Calculated distance to the site's neighbours and maximum gap near the Fermi level for point defects in crystals that contain arsenic

So what's in the table: 16 point defects in crystals that contain arsenic, with distance to the site's neighbours and maximum gap near the Fermi level for each, worked out using PBEsol in VASP.

| crystal | crystal structure | defect | mean distance to neighbours (Å) | max. gap near the Fermi level (eV) |
|---|---|---|---|---|
| B3AsP2 | Imm2 | Sn-doped, cell of 30 atoms | 2.204 | 0.78 |
| Al2Ga4AsP5 | Cm | 12.5% Sn | 2.557 | 0.87 |
| Ga2AsP | Cm | 12.5% Si | 2.377 | 0.68 |
| AlGa2As2P | I-4m2 | Hg-doped, cell of 30 atoms | 2.575 | 1.01 |
| Ga6AsP5 | P3m1 | Ge-doped, cell of 36 atoms | 2.403 | 0.95 |
| Mg2AsCl | P3m1 | 11.1% Se, −1.2% biaxial strain in the (0001) plane | 2.534 | 1.10 |
| NaSrAs | P-62m | Se-doped, cell of 27 atoms | 3.091 | 0.62 |
| TiCdAsP | R3m | 25% O | 2.327 | 0.45 |
| Al2SbAs | C222 | Si-doped, cell of 24 atoms | 2.540 | 0.57 |
| K3Ag3As2 | R-3m | S-doped, cell of 32 atoms | 2.463 | 1.07 |
| Al4Ga2As3P3 | Pm | S-doped, cell of 24 atoms | 2.445 | 1.21 |
| Al2Ga3As2P3 | R3m | In-doped, cell of 30 atoms | 2.570 | 1.01 |
| Al2AsP | P-4m2 | Se-doped, cell of 32 atoms | 2.538 | 1.23 |
| Al3GaAs2P2 | Pm | 25% Si | 2.419 | 0.63 |
| GaAl3As4 | Cm | Si-doped, cell of 32 atoms | 2.401 | 1.20 |
| AlInAs2 | P3m1 | Si-doped, cell of 36 atoms | 2.453 | 0.31 |

If you try to line up maximum gap near the Fermi level against distance to the site's neighbours here, no pattern really shows up.